**Crystals of three elements: Young's modulus, bulk modulus, maximum zone-centre phonon frequency without LO shift and minimum optical phonon frequency**

Below are Young's modulus, bulk modulus, maximum zone-centre phonon frequency without LO shift and minimum optical phonon frequency of 16 crystals of three elements. None of the values is measured. They were computed in UPET 0.3.1 with PET-OMat-S.

| crystal | structure | Young's modulus (GPa) | bulk modulus (GPa) | max. phonon at Γ, no LO shift (cm⁻¹) | min. optical phonon at Γ (cm⁻¹) |
|---|---|---|---|---|---|
| Nb4VN5 | C2/m | 281.37 | 268.2 | 583 | -153.21 |
| CaTiO3 | cubic perovskite | 254.11 | 173.6 | 559 | -144.80 |
| TiCo4Mo | Pmma | 274.01 | 189.1 | 379 | -47.14 |
| GaIn5Sb6 | Pm | 46.40 | 39.7 | 185 | 25.37 |
| CsLaSi4 | Pmmm | 51.43 | 34.5 | 458 | 45.71 |
| CoAgSn | I4/mmm | 73.21 | 100.5 | 212 | 62.57 |
| Zr3CN2 | P6_3/mmc | 349.34 | 225.5 | 664 | 73.55 |
| Lu2Fe3Si5 | Ibam | 249.97 | 157.8 | 430 | 82.02 |
| Al5As3P2 | Cm | 105.58 | 72.6 | 417 | 83.50 |
| Hf6TaB7 | C2/m | 205.82 | 168.8 | 570 | 84.87 |
| YInN2 | Pm | 209.01 | 150.1 | 545 | 92.17 |
| Zr3TaN4 | R-3m | 313.83 | 258.2 | 513 | 96.56 |
| Co2Ni5Pt | P4/mmm | 242.57 | 185.4 | 264 | 118.01 |
| MnFeNi2 | P4/mmm | 127.86 | 84.4 | 269 | 147.94 |
| AlNiCu | Imm2 | 119.26 | 148.3 | 302 | 176.63 |
| Zr2BC | P-3m1 | 282.73 | 185.9 | 525 | 207.63 |

There is no clear pattern between the maximum zone-centre phonon frequency without LO shift and the minimum optical phonon frequency in this data. A negative frequency in this table stands for an imaginary frequency. An imaginary frequency means the structure is not stable in this form.